Crystals of three elements compared by elastic constant C12 and volume per atom

The elastic constant C12 and volume per atom of 10 crystals of three elements were calculated with GPAW 26.7.0 at the PBEsol level and are collected in the table.

| crystal | C12 (GPa) | volume per atom (Å³) |
|---|---|---|
| Cs2RuCl6 (Fm-3m) | 9 | 28.53 |
| MgMnTe2 (P3m1) | 36 | 31.83 |
| ZnCd2Se3 (P3m1) | 42 | 26.06 |
| AlCuSe2 (I-42d) | 60 | 21.41 |
| Pb3SeS2 (I4/mmm) | 61 | 26.52 |
| Li2AlPd (F-43m) | 63 | 13.90 |
| KAlO2 (Fd-3m) | 87 | 16.25 |
| Co2IN (P-4m2) | 98 | 15.41 |
| VWSi (half-Heusler) | 162 | 16.71 |
| ZrMoN2 (P4/mmm) | 329 | 10.77 |

The highest elastic constant C12 belongs to ZrMoN2 (329 GPa), the lowest elastic constant C12 to Cs2RuCl6 (9 GPa). The volume per atom generally runs against the elastic constant C12: where one is higher, the other is usually smaller. Not every pair fits. VWSi has an elastic constant C12 of 162 GPa and Li2AlPd one of 63 GPa, yet the volume per atom of VWSi (16.71 Å³) is larger than that of Li2AlPd (13.90 Å³).